## Crystals that contain gallium: band gap and effective hole mass

For 12 crystals that contain gallium we calculated the band gap and effective hole mass with PBE+D3, using CP2K, and the results are collected in the following table. Before these calculations, the structures were relaxed with a different method, PBE. These calculations say nothing about whether every crystal here can be synthesised. Some of them are known only from calculations.

```
crystal               band gap (eV)  hole mass (mₑ)
Al3GaO6 (R3)                   4.52           1.821
LiGaAsI (R3m)                  0.67           0.156
AlGa4In3N8 (Pm)                0.64           0.225
Al6GaAs6P (Imm2)               1.44           0.250
Na2LiGa3Se3S3 (P31c)           0.95           0.462
GaInS3 (Cm)                    0.85           1.237
Al2GaIn3N6 (Cm)                0.84           0.339
Al2Ga2Sb3As (C2)               0.31           0.068
Al2Ga3InN6 (Cm)                1.62           0.544
GaIn5P6 (P31m)                 0.57           0.136
Ga3AlAs4 (P-43m)               0.45           0.077
Al4GaBN6 (Cm)                  3.45           0.789
```

Al3GaO6 has the largest effective hole mass here, 1.821 mₑ, while Al2Ga2Sb3As has the smallest effective hole mass, 0.068 mₑ. As a rule of thumb for this table, the band gap is larger in crystals whose effective hole mass is larger. The tendency does not hold everywhere. Compare GaInS3 and Al6GaAs6P: the effective hole mass is 1.237 mₑ for GaInS3 and 0.250 mₑ for Al6GaAs6P, while the band gap is 0.85 eV for GaInS3 and 1.44 eV for Al6GaAs6P, so the band gap of GaInS3 is smaller. Averaged over the 4 crystals that contain arsenic, the effective hole mass is 0.138 mₑ. For the rest it is 0.694 mₑ.